**Electron affinity, energy above the bulk and minimum direct gap of single layers**

Calculated with LDA in CP2K, the electron affinity, energy above the bulk and minimum direct gap of 10 single layers are listed here.

| crystal | electron affinity (eV) | energy above the bulk (J/m²) | minimum direct gap (eV) |
|---|---|---|---|
| Bi2Se2S | 5.1 | 0.3 | 1.221 |
| AlSe | 3.6 | 0.2 | 2.672 |
| SnSe2 | 5.4 | 0.2 | 1.127 |
| ZrNCl | 5.0 | 0.1 | 2.094 |
| B4PN3 | 2.8 | 0.2 | 3.374 |
| TiSn4S10 | 6.0 | 0.3 | 0.932 |
| TiSe2 | 5.8 | 0.3 | 0.708 |
| LaIO | 3.0 | 0.2 | 3.784 |
| Ti2SeS3 | 6.0 | 0.3 | 0.327 |
| Ga5InTe6 | 4.0 | 0.2 | 1.723 |

Of all entries, LaIO has the largest minimum direct gap (3.784 eV) and Ti2SeS3 the smallest (0.327 eV). Crystals with a larger minimum direct gap mostly have a smaller electron affinity. The tendency fails for ZrNCl and Ga5InTe6: minimum direct gap 2.094 eV against 1.723 eV, electron affinity 5.0 eV against 4.0 eV. The crystal with the larger minimum direct gap, ZrNCl, has the larger electron affinity. Averaged over the 3 crystals that contain titanium, the minimum direct gap is 0.656 eV, against 2.285 eV for the rest.